This entry recorded the transverse speed of sound and formation energy of 9 crystals that contain oxygen. All values were calculated at the MACE-MPA-0 level with MACE.

```
crystal	structure	transverse speed of sound (km/s)	formation energy (eV/atom)
MgZnRh4O8	F-43m	2.5	-1.2226
Ga2CuO4	spinel	2.9	-1.5761
TiSnO3	Imma	3.5	-2.3591
Sr2RuSnO6	C2/m	2.8	-2.1053
ZnTe2O5	Pbcn	2.1	-1.3047
BaSr2Ta3O9	Cmmm	3.0	-3.0080
Ba2TiSnO6	P4/mmm	3.7	-2.7681
Ca4AsPO	I4mm	3.6	-1.7315
TaNbO4	P2_1/c	3.1	-2.6932
```

The transverse speed of sound ranged from 2.1 km/s for ZnTe2O5 to 3.7 km/s for Ba2TiSnO6. The table showed a tendency for crystals of higher transverse speed of sound to have a lower formation energy.

Compared with BaSr2Ta3O9, Ca4AsPO had a higher transverse speed of sound, 3.6 km/s against 3.0 km/s, but a higher formation energy, -1.7315 eV/atom against -3.0080 eV/atom, contrary to the tendency. For the 3 crystals that contain tin, the mean transverse speed of sound came to 3.3 km/s. The remaining crystals averaged 2.9 km/s.